# Computed formation energy, density and mean nearest-neighbour distance for crystals that contain nitrogen

The following 11 crystals that contain nitrogen are shown with formation energy, density and mean nearest-neighbour distance. The calculations used WC and were run in SIESTA 5.4.2. The mean atomic mass needs no calculation. The formula alone fixes it.

\begin{tabular}{lrrrrr}
\hline
crystal & structure & mean atomic mass (u) & formation energy (eV/atom) & density (g/cm³) & mean nearest-neighbour distance (Å) \\
\hline
TiNbCN & P3m1 & 42 & -0.97 & 6.52 & 2.20 \\
Nb3N2O3 & Cmc2\_1 & 44 & -2.02 & 5.67 & 1.97 \\
ZrNb2MoN4 & P2/m & 54 & -1.33 & 8.20 & 2.21 \\
Hf3Ta5N8 & Amm2 & 97 & -1.69 & 14.85 & 2.21 \\
Ge2SiN4 & R3m & 33 & -0.55 & 5.66 & 1.88 \\
TaW2N3 & P-62m & 98 & -0.84 & 15.79 & 2.20 \\
SrLi4N2 & I4\_1/amd & 20 & -0.65 & 2.42 & 2.08 \\
Sn3N4 & P6\_3/m & 59 & 0.14 & 5.76 & 2.05 \\
HfTiMoN3 & P3m1 & 61 & -1.59 & 9.78 & 2.16 \\
Sc4AlGa2InN8 & Cm & 36 & -1.40 & 5.56 & 2.16 \\
Ta2NbN3 & Ima2 & 83 & -1.59 & 12.14 & 2.08 \\
\hline
\end{tabular}

A higher mean atomic mass goes with a higher density in most cases here. An exception is Nb3N2O3. It has a higher mean atomic mass than TiNbCN (44 u and 42 u), yet a lower density (5.67 g/cm³ and 6.52 g/cm³).

The atoms of Nb3N2O3 are heavier on average than those of TiNbCN. Yet Nb3N2O3 is the less dense crystal. Its atoms take more room, 12.99 Å³ against 10.62 Å³. Since density is mean atomic mass divided by volume per atom, this explains it. The table can be split by whether the crystals contain tantalum. The 3 that do have a mean density of 14.26 g/cm³. The others have a mean of 6.20 g/cm³.